Listed here are 18 films with (100) faces together with their ionisation energy and band gap, each obtained from a PBE+D3(BJ) calculation in GPAW. Before these calculations, the structures were relaxed with PBE.

\begin{tabular}{lrrrr}
\hline
crystal & crystal structure & film & ionisation energy (eV) & band gap (eV) \\
\hline
Li2AgSb(100) & Cmcm & 4.0 Å & 2.814 & 0.2 \\
BaCdSbF(100) & P4/nmm & 9.3 Å & 3.214 & 0.8 \\
LiBeP(100) & P4/nmm & 9.0 Å & 4.436 & 1.3 \\
In3Sb2P(100) & I-4m2 & 6.8 Å & 4.490 & 0.2 \\
AlGa2Sb2As(100) & Imm2 & 8.6 Å & 4.692 & 0.5 \\
NaBiS2(100) & Fdd2 & 10.2 Å & 4.907 & 1.0 \\
InCuSe2(100) & Pmn2\_1 & 8.3 Å & 4.924 & 0.4 \\
Ga2SbP(100) & Pmn2\_1 & 8.3 Å & 5.113 & 1.3 \\
Al3AsN2(100) & Imm2 & 8.2 Å & 5.126 & 1.5 \\
BiSbSe3(100) & Pnma & 5.8 Å & 5.202 & 1.0 \\
Ga2AsP(100) & Pmn2\_1 & 7.9 Å & 5.289 & 1.6 \\
ZnSiN2(100) & Pna2\_1 & 7.9 Å & 5.559 & 2.0 \\
Ga3In2P5(100) & Imm2 & 4.0 Å & 5.586 & 1.9 \\
Al2O3(100) & C2/m & 17.4 Å & 6.830 & 4.3 \\
AlGaO3(100) & C2/m & 17.7 Å & 6.842 & 3.0 \\
BAsO4(100) & I-4 & 6.9 Å & 7.037 & 3.3 \\
SnSiO4(100) & P-42\_1m & 9.1 Å & 7.384 & 1.9 \\
SnO2(100) & rutile & 9.7 Å & 7.779 & 1.3 \\
\hline
\end{tabular}

The band gap and the ionisation energy tend to rise together: a larger band gap usually comes with a higher ionisation energy. Not every pair follows the pattern. For ZnSiN2(100) and SnO2(100), the band gaps are 2.0 eV and 1.3 eV, so ZnSiN2(100) has the larger band gap, yet the ionisation energies are 5.559 eV and 7.779 eV, and the ionisation energy of ZnSiN2(100) is the lower one. A further case of this kind is LiBeP(100) compared with InCuSe2(100). Although LiBeP(100) has the larger band gap of the two, at 1.3 eV against 0.4 eV, its ionisation energy is lower, at 4.436 eV against 4.924 eV. Averaged over the 5 crystals that contain oxygen, the band gap is 2.8 eV, compared with 1.1 eV for the rest.